# The gap between filled and empty levels, outward shift of the neighbours, maximum shift of a host atom and defect formation energy of sulfur vacancies

Using VASP at the PBEsol level, we obtain the gap between filled and empty levels, outward shift of the neighbours, maximum shift of a host atom and defect formation energy for 10 sulfur vacancies. The table below summarizes them.

```
crystal,crystal structure,defect,gap between filled and empty levels (eV),mean outward shift of neighbours (Å),max. shift of a host atom (Å),defect formation energy (eV)
BeCdSeS,Pmm2,"S vacancy, cell of 31 atoms",1.89,0.522,0.642,2.588
Cd5HgS6,Pm,"S vacancy (site 4 of 6), cell of 23 atoms",1.31,-0.225,1.135,2.138
MgCd5Se3S3,Pm,"S vacancy (site 3 of 3), cell of 23 atoms",1.33,-0.230,0.684,2.753
Ag3AsS3,R3c,"S vacancy, cell of 27 atoms",0.78,-0.481,1.364,1.420
As2S3,–,"S vacancy (site 1 of 6), sheet, cell of 19 atoms",2.00,-0.378,1.163,0.554
Zn2Cd2SeS3,P3m1,"S vacancy (site 2 of 3), cell of 31 atoms",0.91,-0.260,0.486,2.506
CdPbSeS,R3m,"S vacancy, cell of 27 atoms",0.34,-0.053,0.305,2.157
Ag2GeS3,Cmc2_1,"S vacancy (next to 1 Ge), cell of 35 atoms",0.85,-0.473,0.907,1.179
CdHgS2,P3m1,"S vacancy (site 5 of 6), cell of 35 atoms",0.38,-0.373,1.134,2.075
Sb2S3,–,"S vacancy (3-fold site), sheet, cell of 29 atoms",0.85,-0.163,0.511,1.006
```

The table shows a general tendency for the maximum shift of a host atom to drop as the outward shift of the neighbours grows. One exception concerns the S vacancy in BeCdSeS and the S vacancy in Zn2Cd2SeS3: the S vacancy in BeCdSeS has the larger outward shift of the neighbours, 0.522 Å compared with −0.260 Å, but its maximum shift of a host atom, 0.642 Å, is larger than the 0.486 Å of the S vacancy in Zn2Cd2SeS3.

Likewise, the S vacancy in Cd5HgS6 reaches a larger outward shift of the neighbours than the S vacancy in Ag2GeS3 (−0.225 Å versus −0.473 Å) and still has a larger maximum shift of a host atom, with 1.135 Å against 0.907 Å. Averaged over the 4 crystals that contain selenium, the maximum shift of a host atom is 0.529 Å. For the rest of the table it is 1.036 Å. A near match in outward shift of the neighbours between the S vacancy in Ag3AsS3 (−0.481 Å) and the S vacancy in Ag2GeS3 (−0.473 Å) does not carry over to the maximum shift of a host atom, which is 1.364 Å for the one and 0.907 Å for the other. For the maximum shift of a host atom, the S vacancy in Ag3AsS3 marks the upper end of the table at 1.364 Å, and the S vacancy in CdPbSeS marks the lower end at 0.305 Å. All defects here carry no charge. Their energies assume that atoms are exchanged with the pure elements.